**Films with (010) faces that contain nitrogen compared by mean nearest-neighbour distance and surface energy**

Here are 9 films with (010) faces that contain nitrogen, with their mean nearest-neighbour distance and surface energy as calculated with PET-OMat-S using UPET.

| crystal | crystal structure | film | mean nearest-neighbour distance (Å) | surface energy (J/m²) |
|---|---|---|---|---|
| Ti3MoN2(010) | Imm2 | 6.2 Å | 2.011 | 1.8 |
| B4PN3(010) | Cm | 6.8 Å | 1.579 | 1.1 |
| MgSiN2(010) | Pna2_1 | 13.0 Å | 1.809 | 2.0 |
| Ti2NbN3(010) | Immm | 4.3 Å | 2.108 | 1.1 |
| VW2CN2(010) | Amm2 | 4.3 Å | 2.057 | 2.7 |
| ScAlN2(010) | Pna2_1 | 13.7 Å | 1.920 | 1.7 |
| Hf2W2N5(010) | C2/m | 4.3 Å | 2.054 | 1.0 |
| HfTi2CN2(010) | Imm2 | 6.5 Å | 2.132 | 1.3 |
| TaNbN2(010) | Pmc2_1 | 17.2 Å | 2.051 | 1.0 |

HfTi2CN2(010) tops the list for mean nearest-neighbour distance with 2.132 Å, while B4PN3(010) comes last with 1.579 Å. Knowing the mean nearest-neighbour distance of a crystal here says little about its surface energy. With a mean nearest-neighbour distance of 2.057 Å against 2.051 Å, VW2CN2(010) and TaNbN2(010) are close in that respect. Their surface energies are not, at 2.7 J/m² and 1.0 J/m².